This table collects calculated volume per atom, density and maximum zone-centre phonon frequency without LO shift for 11 crystals of space group P-3m1. The calculations used PBEsol and were carried out in the unnamed code. No calculation is needed for the mean atomic mass, which is fixed by the formula.

```
crystal      volume per atom (Å³)  density (g/cm³)  max. phonon at Γ, no LO shift (cm⁻¹)  mean atomic mass (u)
Ti4V2CN                     12.67              5.2                                 645.5                    40
La2O3                       15.96              6.8                                 437.7                    65
Mg3Sb2                      25.75              4.1                                 245.6                    63
Mg3Bi2                      27.60              5.9                                 231.4                    98
MnAg2N2                     11.53              8.6                                 559.7                    60
Na2MnN2                     13.38              3.2                                 581.5                    26
CoCu2Au3Sn6                 19.96             10.3                                 262.7                   124
Si5Sn                       22.11              3.2                                 479.6                    43
TlIr2Pb2                    21.38             15.6                                 148.2                   201
Y3Mg2Zn                     24.79              4.2                                 240.7                    63
LaLuAl2O6                   12.29              6.3                                 866.1                    46
```

- Across the table, Mg3Bi2 is at the top end of the volume per atom range with 27.60 Å³, and MnAg2N2 is at the bottom end with 11.53 Å³.
- Ranked by volume per atom, the crystals largely fall in the reverse order in maximum zone-centre phonon frequency without LO shift, but the match is not exact.
- Mg3Sb2 is an exception to this: its volume per atom is larger than that of TlIr2Pb2 (25.75 Å³ against 21.38 Å³), yet its maximum zone-centre phonon frequency without LO shift is higher (245.6 cm⁻¹ against 148.2 cm⁻¹).
- The tendency also fails for Ti4V2CN relative to MnAg2N2. The volume per atom of Ti4V2CN is larger (12.67 Å³ compared with 11.53 Å³), whereas its maximum zone-centre phonon frequency without LO shift is higher, with 645.5 cm⁻¹ compared with 559.7 cm⁻¹.
- Of the crystals listed, 3 contain magnesium. Their mean volume per atom is 26.05 Å³, while the others average 16.16 Å³.